## Effective hole mass, band gap and effective electron mass for crystals that contain arsenic

The table below lists the effective hole mass, band gap and effective electron mass of 6 crystals that contain arsenic, calculated with HISS in the unnamed code. Before these calculations, the structures were relaxed with a different method, HSE06. The mean atomic mass is not a result of the calculations. It follows directly from the formula.

```
crystal	structure	hole mass (mₑ)	mean atomic mass (u)	band gap (eV)	electron mass (mₑ)
Al3AgAs2Te2	P-4m2	0.652	74.2	1.82	0.37
Al6Ag2As3PTe4	Fmm2	0.638	71.5	1.71	0.38
Al3AgAsPTe2	I2_12_12_1	0.625	68.7	1.61	0.38
Al6Ag2AsP3Te4	Fmm2	0.611	66.0	1.54	0.39
In4AsP3	P3m1	0.207	78.4	1.41	0.08
ZnInAsSe	R3m	0.182	83.5	1.30	0.09
```

Of the crystals listed, Al3AgAs2Te2 has the largest band gap, at 1.82 eV, while ZnInAsSe has the smallest, at 1.30 eV. Sorting the crystals by effective hole mass gives exactly the same order as sorting them by band gap, with no exceptions.